# Results for films with (100) faces: ionisation energy and mean nearest-neighbour distance

Calculated values of ionisation energy and mean nearest-neighbour distance for 17 films with (100) faces are given below. All runs used PBE in CP2K 2026.2.

| crystal | crystal structure | film | ionisation energy (eV) | mean nearest-neighbour distance (Å) |
|---|---|---|---|---|
| SiO2(100) | P4_12_12 | 7.5 Å | 8.16 | 1.63 |
| SiGeO4(100) | P-42_1m | 4.4 Å | 8.04 | 1.68 |
| ZrSiO4(100) | I-4m2 | 5.6 Å | 5.98 | 1.78 |
| TiO2(100) | P4_2/mnm | 7.0 Å | 7.73 | 1.88 |
| ScGaO3(100) | C2/m | 12.7 Å | 6.60 | 1.91 |
| GeSnO4(100) | Cmmm | 6.5 Å | 8.29 | 1.92 |
| YTaO4(100) | I-4m2 | 4.0 Å | 7.02 | 1.95 |
| HfO2(100) | I4_1/amd | 7.9 Å | 6.80 | 1.98 |
| ZnSnO3(100) | C2/m | 19.0 Å | 6.15 | 1.99 |
| SnO2(100) | rutile | 12.1 Å | 8.11 | 2.08 |
| Al2GaP2N(100) | I-4m2 | 7.3 Å | 4.98 | 2.11 |
| Al3AsP2(100) | – | 8 Å, As at the surface | 5.54 | 2.36 |
| SrAgSeF(100) | P4/nmm | 8.4 Å | 3.74 | 2.54 |
| ZrSe2(100) | Pca2_1 | 10.0 Å | 4.16 | 2.60 |
| SrBrF(100) | P4/nmm | 8.3 Å | 6.16 | 2.69 |
| Cd2HgTe2Se(100) | I-4m2 | 6.9 Å | 5.17 | 2.75 |
| Pb6SeS5(100) | C2/m | 12.8 Å | 4.45 | 2.81 |

The table showed a tendency for the ionisation energy to be lower in crystals whose mean nearest-neighbour distance was larger. Against this tendency, the ionisation energy of SnO2(100) (8.11 eV) was higher than that of ZrSiO4(100) (5.98 eV), even though SnO2(100) had the larger mean nearest-neighbour distance (2.08 Å against 1.78 Å). SnO2(100) and Al2GaP2N(100) had nearly the same mean nearest-neighbour distance (2.08 Å and 2.11 Å) but clearly different values of ionisation energy (8.11 eV and 4.98 eV).